**Point defects in crystals that contain indium, calculated change in volume per atom and maximum gap near the Fermi level**

This table covers 13 point defects in crystals that contain indium. Listed are change in volume per atom and maximum gap near the Fermi level, calculated at the r2SCAN level with the unnamed plane-wave code.

```
crystal	crystal structure	defect	change in volume (%)	max. gap near the Fermi level (eV)
Sc2AlInO6	R3	Si-doped, cell of 40 atoms	0.594	3.991
Ga3InP4	Amm2	Te-doped, cell of 32 atoms	3.140	1.442
AlGa3In2N6	P3m1	P-doped, cell of 48 atoms	2.713	0.781
Al5In3N8	Pm	Zn-doped, cell of 32 atoms	-1.651	2.175
InBiO3	R3c	Ge-doped, cell of 40 atoms	-0.226	1.786
Sc3Zn2InO8	Cm	Ti-doped, cell of 28 atoms	-1.139	2.890
AlGaIn2N4	I-4	Si-doped, cell of 32 atoms	-0.740	1.414
GaInAs2	R3m	Cd-doped, cell of 28 atoms	1.117	0.242
AlGa3InBP6	P1	Ge-doped, cell of 48 atoms	0.456	1.230
InS	Pnnm	Hg-doped, cell of 32 atoms	-2.856	1.361
Al4In3As7	R3m	Si-doped, cell of 42 atoms	0.093	1.112
In2AsP	Pmn2_1	Sb-doped, cell of 32 atoms	1.346	0.457
In2Si2O7	C2/m	Bi-doped, cell of 33 atoms	1.874	3.553
```

Across these crystals, change in volume per atom and maximum gap near the Fermi level vary without a clear connection. The 3 crystals that contain phosphorus have a mean change in volume per atom of 1.647 %. The others average −0.022 %.